Below are 9 point defects in crystals that contain palladium. For each, the maximum atomic spin moment, density of states near the Fermi level and defect formation energy are given. The values come from PBE calculations in Quantum ESPRESSO 7.5.

```
crystal  crystal structure                                                       defect  max. spin moment of an atom (μB)  DOS within 0.4 eV of the Fermi level (states/eV per atom)  defect formation energy (eV)
CoPdO2                R-3m                                 Co vacancy, cell of 27 atoms                              0.19                                                       0.53                         2.967
Ni3Pd           Cu3Au type                             O interstitial, cell of 33 atoms                              0.78                                                       1.49                        -0.212
Ni2Pd            CdI2 type                             O interstitial, cell of 28 atoms                              0.80                                                       1.44                         0.251
NiPd                  R-3m                          Ni-on-Pd antisite, cell of 32 atoms                              0.86                                                       1.51                         0.137
CoPd3           Cu3Au type                          Pd-on-Co antisite, cell of 32 atoms                              2.19                                                       1.40                        -0.446
CrPdO2                R-3m                             C interstitial, cell of 29 atoms                              2.32                                                       0.35                         2.708
FePd                  R-3m                          Fe-on-Pd antisite, cell of 32 atoms                              3.01                                                       0.96                         0.154
MnPd                P4/mmm                          Mn-on-Pd antisite, cell of 32 atoms                              3.80                                                       0.54                         1.821
MnPdAs               P-62m  Pd-on-As antisite (next to 6 Mn and 3 Pd), cell of 27 atoms                              3.85                                                       0.53                         0.329
```

In most cases a higher defect formation energy goes with a lower density of states near the Fermi level. This is a tendency, not a law. An exception: the Ni-on-Pd antisite in NiPd has a higher defect formation energy than the Pd-on-Co antisite in CoPd3 (0.137 eV against -0.446 eV). Its density of states near the Fermi level is higher all the same (1.51 states/eV per atom against 1.40 states/eV per atom). Crystals that contain nickel: 3 entries, mean defect formation energy 0.059 eV. All others: mean defect formation energy 1.256 eV. The defect formation energy ranges from -0.446 eV for the Pd-on-Co antisite in CoPd3 to 2.967 eV for the Co vacancy in CoPdO2. Defect energies here are for neutral defects. Atoms are exchanged with the pure elements.